Each of the 7 films that contain cadmium in the table was calculated with MACE-MPA-0 in MACE 0.3.16, and the columns give the resulting mean nearest-neighbour distance and surface energy.

```json
[
  {"crystal": "MgCd2Te2Se(11-20)", "crystal structure": "P3m1", "film": "8.9 Å", "mean nearest-neighbour distance (Å)": 2.708, "surface energy (J/m²)": 0.2},
  {"crystal": "MgCd4Te5(100)", "crystal structure": "Imm2", "film": "7.0 Å", "mean nearest-neighbour distance (Å)": 2.806, "surface energy (J/m²)": 0.2},
  {"crystal": "CdSnAs2(11-20)", "crystal structure": "R-3m", "film": "6.0 Å", "mean nearest-neighbour distance (Å)": 2.672, "surface energy (J/m²)": 0.5},
  {"crystal": "Mg2CdO3(010)", "crystal structure": "Immm", "film": "9.0 Å", "mean nearest-neighbour distance (Å)": 2.160, "surface energy (J/m²)": 0.5},
  {"crystal": "BaCdPF(100)", "crystal structure": "P4/nmm", "film": "6.6 Å", "mean nearest-neighbour distance (Å)": 2.590, "surface energy (J/m²)": 0.6},
  {"crystal": "Zn2CdO3(100)", "crystal structure": "C2", "film": "10.2 Å", "mean nearest-neighbour distance (Å)": 1.999, "surface energy (J/m²)": 0.8},
  {"crystal": "MgCdO2(10-10)", "crystal structure": "R-3m", "film": "4.5 Å", "mean nearest-neighbour distance (Å)": 2.035, "surface energy (J/m²)": 1.3}
]
```

The largest mean nearest-neighbour distance in the table belongs to MgCd4Te5(100) (2.806 Å), the smallest to Zn2CdO3(100) (1.999 Å). Where the mean nearest-neighbour distance is larger, the surface energy is usually lower. The tendency does not hold for BaCdPF(100) and Mg2CdO3(010). With 2.590 Å against 2.160 Å, BaCdPF(100) leads in mean nearest-neighbour distance, while its surface energy of 0.6 J/m² is higher than the 0.5 J/m² of Mg2CdO3(010).